# Lattice parameter a and formation energy for crystals of space group P-6m2 that contain selenium

The table lists the lattice parameter a and formation energy of 7 crystals of space group P-6m2 that contain selenium, calculated with LDA in the unnamed plane-wave code.

| crystal | a (Å) | formation energy (eV/atom) |
|---|---|---|
| NbW2MoSe4S4 | 3.225 | -0.882 |
| WMoSe4 | 3.249 | -0.670 |
| NbMoSe2S2 | 3.257 | -0.970 |
| TiNbW2Se4S4 | 3.261 | -0.953 |
| TaMo2SnSe6S2 | 3.301 | -0.599 |
| PtMoSe4 | 3.330 | -0.303 |
| TaMo2SnSe8 | 3.351 | -0.529 |

Range of the lattice parameter a: from 3.225 Å for NbW2MoSe4S4 to 3.351 Å for TaMo2SnSe8. Where the lattice parameter a is larger, the formation energy is usually higher too. NbMoSe2S2 runs against this: its lattice parameter a is larger than that of NbW2MoSe4S4 (3.257 Å against 3.225 Å), yet its formation energy is lower (-0.970 eV/atom against -0.882 eV/atom). The 3 crystals that contain tungsten have a mean lattice parameter a of 3.245 Å, the others one of 3.310 Å.

These calculations do not show whether all of these crystals can be made. Some exist only on paper.